## Calculated mean nearest-neighbour distances for crystals of space group R-3m

We calculated the mean nearest-neighbour distances of 10 crystals of space group R-3m with RPBE, using SIESTA, and list them in the table. The mean atomic mass listed here follows from the formula and is not an outcome of the calculations.

| crystal | mean nearest-neighbour distance (Å) | mean atomic mass (u) |
|---|---|---|
| MnO | 2.25 | 35 |
| KAsO2 | 2.40 | 37 |
| CoO | 2.13 | 37 |
| Si4Sn | 2.43 | 46 |
| KSbO2 | 2.54 | 48 |
| CoAgO2 | 2.13 | 50 |
| Zr2CN | 2.34 | 52 |
| KBiO2 | 2.59 | 70 |
| Ru3W2 | 2.76 | 134 |
| Nb7Pt6 | 2.71 | 140 |

Along the series KAsO2 2.40 Å, KSbO2 2.54 Å, KBiO2 2.59 Å, in which a single element moves down its group, the mean nearest-neighbour distance rises at each step. On the whole, the mean atomic mass is higher where the mean nearest-neighbour distance is larger, although the rule is not strict. One exception is KAsO2, which has a larger mean nearest-neighbour distance than CoAgO2 (2.40 Å against 2.13 Å) but a lower mean atomic mass (37 u against 50 u).